Maximum zone-centre phonon frequency without LO shift, transverse speed of sound and density of crystals of space group Cm

Here you will find 16 crystals of space group Cm, each with its maximum zone-centre phonon frequency without LO shift, transverse speed of sound and density as calculated in UPET at the PET-OMAD-S level.

| crystal | max. phonon at Γ, no LO shift (cm⁻¹) | transverse speed of sound (km/s) | density (g/cm³) |
|---|---|---|---|
| Si11Sn | 494.5 | 4.0 | 2.81 |
| W2Si3Ge | 409.1 | 3.9 | 10.55 |
| Si8Ge3C | 636.2 | 3.6 | 3.19 |
| ScGa4InN6 | 675.0 | 3.5 | 5.81 |
| Si3Ge7C2 | 622.8 | 3.3 | 4.76 |
| InB5Sb5As | 614.5 | 2.9 | 6.14 |
| W2GeSn3 | 232.8 | 2.8 | 12.16 |
| Zn5SeS4 | 329.4 | 2.7 | 4.48 |
| AlGa6Sb2As5 | 345.9 | 2.6 | 5.19 |
| Ta2SbPS2 | 404.3 | 2.5 | 8.59 |
| TaNbAs2 | 272.3 | 2.4 | 10.08 |
| Ga7Sb4As3 | 244.3 | 2.4 | 5.50 |
| Zn2CdSe2S | 298.9 | 2.1 | 5.22 |
| HfSi2Ge3 | 422.9 | 2.1 | 6.30 |
| Zn2Cd2TeSe3 | 194.9 | 1.8 | 5.63 |
| In3SbTe5Se | 168.7 | 1.2 | 6.71 |

- A higher maximum zone-centre phonon frequency without LO shift tends to come with a higher transverse speed of sound in this table.
- HfSi2Ge3 and W2GeSn3 go against this: HfSi2Ge3 has a maximum zone-centre phonon frequency without LO shift of 422.9 cm⁻¹ and W2GeSn3 one of 232.8 cm⁻¹, but the transverse speed of sound is 2.1 km/s for HfSi2Ge3 and 2.8 km/s for W2GeSn3, so that of HfSi2Ge3 is lower.
- Of all the crystals listed, Si11Sn comes out with the highest transverse speed of sound (4.0 km/s), while In3SbTe5Se has the lowest (1.2 km/s).
- With a maximum zone-centre phonon frequency without LO shift of 409.1 cm⁻¹, W2Si3Ge is very close to Ta2SbPS2 at 404.3 cm⁻¹. In transverse speed of sound, however, the two are well apart, at 3.9 km/s and 2.5 km/s.